## Results for crystals of space group R3m: elastic constant C13 and shear modulus

This table summarises the elastic constant C13 and shear modulus of 14 crystals of space group R3m. Each value comes from a PBEsol calculation run in the unnamed code.

| crystal | C13 (GPa) | shear modulus (GPa) |
|---|---|---|
| Sc3AlInN5 | 101.70 | 131.0 |
| Ge2SnN4 | 92.40 | 125.1 |
| AlGa4P2N3 | 65.86 | 68.5 |
| InBAsN | 54.27 | 65.9 |
| Si3GeSnC3 | 86.14 | 57.2 |
| Al4GaP5 | 45.95 | 47.0 |
| Al3Ga2As5 | 35.90 | 40.9 |
| RbKNb2O6 | 55.84 | 39.0 |
| Al3GaCd4As4S4 | 40.82 | 28.4 |
| In5As3P2 | 34.15 | 28.4 |
| Ge11Pb3 | 31.01 | 28.1 |
| Al2GaInSb4 | 27.10 | 26.7 |
| BaNiCu2 | 21.55 | 24.9 |
| MgZnTe2 | 27.20 | 16.1 |

The shear modulus and the elastic constant C13 broadly move together: crystals with a higher shear modulus mostly show a higher elastic constant C13. Al4GaP5 and RbKNb2O6 go against this tendency. Al4GaP5 has the higher shear modulus (47.0 GPa against 39.0 GPa), yet its elastic constant C13 is lower (45.95 GPa against 55.84 GPa). For the 4 entries that contain nitrogen, the mean shear modulus comes to 97.6 GPa. For all other entries it is 33.7 GPa. Of the crystals listed, Sc3AlInN5 has the highest shear modulus (131.0 GPa) and MgZnTe2 the lowest (16.1 GPa).